Each row is one of 12 crystals of three elements. The columns give the net spin moment per atom and density of states near the Fermi level. These were calculated in GPAW with r2SCAN. All structures had been relaxed with PBEsol first. That is a different method from the one used here.

```
crystal,net moment per atom (μB),DOS within 0.2 eV of the Fermi level (states/eV per atom)
CoNi2Cu (P2/m),0.8,0.89
CrFeSe2 (P-3m1),0.0,0.36
TiAl2Ru (Heusler),0.2,0.93
Fe3NiPt2 (P4/mmm),1.8,0.89
MnCo2Si (Heusler),1.2,0.27
SrFeO3 (cubic perovskite),0.8,0.17
Ga2Fe4Co (R-3m),1.5,0.62
FeRuO3 (R3c),0.8,0.44
GaFe3Co4 (P4/mmm),1.9,0.18
MnAlGe (P4/nmm),0.7,0.34
MnNi2Sn (Heusler),1.1,0.51
FeCo2Pt (P4/mmm),1.8,0.71
```

In this table, the net spin moment per atom does not follow the density of states near the Fermi level in any clear way. The mean density of states near the Fermi level is 0.76 states/eV per atom for the crystals that contain nickel. There are 3 of them. The mean for all other crystals is 0.45 states/eV per atom. The density of states near the Fermi level is highest for TiAl2Ru (0.93 states/eV per atom) and lowest for SrFeO3 (0.17 states/eV per atom).